The electron affinity, ionisation energy and minimum direct gap given here for 16 films that contain indium are results of HSEsol calculations run in the unnamed code. Structure relaxation had been done separately with PBEsol.

```
crystal,crystal structure,film,electron affinity (eV),ionisation energy (eV),minimum direct gap (eV)
YSc2In2N5(100),C2/m,18.7 Å,5.00,5.2,0.60
InAlN2(11-20),R-3m,6.2 Å,4.66,5.0,0.36
InN(10-10),wurtzite,6.1 Å,4.41,5.7,1.34
Al2GaInN4(100),I-4,11.4 Å,4.28,5.3,1.24
GaIn2Sb2As(010),Imm2,13.3 Å,4.24,4.8,0.55
Al3InSb3As(11-20),R3m,17.3 Å,4.16,5.1,0.90
AlInCu2O4(10-10),P-3m1,13.3 Å,4.03,5.6,2.12
InAgO2(11-20),R-3m,4.9 Å,4.02,5.8,1.79
In2TlP3(11-20),P3m1,8.4 Å,3.99,5.6,1.57
Ga4InAs5(11-20),R3m,8.1 Å,3.81,5.4,1.83
Ga2In3As2P3(11-20),R3m,8.2 Å,3.79,5.5,1.91
Ga2InAs3(100),Imm2,8.2 Å,3.72,5.4,1.74
AlInSbAs(11-20),P3m1,8.6 Å,3.69,5.5,1.79
Sc4InN5(100),C2/m,18.4 Å,3.19,3.7,1.09
In2Ag3BiO6(010),C2/m,15.3 Å,3.10,5.6,2.66
YSc2InN4(100),I-4m2,11.6 Å,2.33,4.3,1.93
```

In2Ag3BiO6(010) has the largest minimum direct gap in the set, 2.66 eV, while InAlN2(11-20) has the smallest minimum direct gap, 0.36 eV. A larger minimum direct gap mostly goes with a smaller electron affinity in this table. Compared with Sc4InN5(100), AlInCu2O4(10-10) goes against the tendency. Its minimum direct gap is larger (2.12 eV against 1.09 eV), but its electron affinity is larger (4.03 eV against 3.19 eV).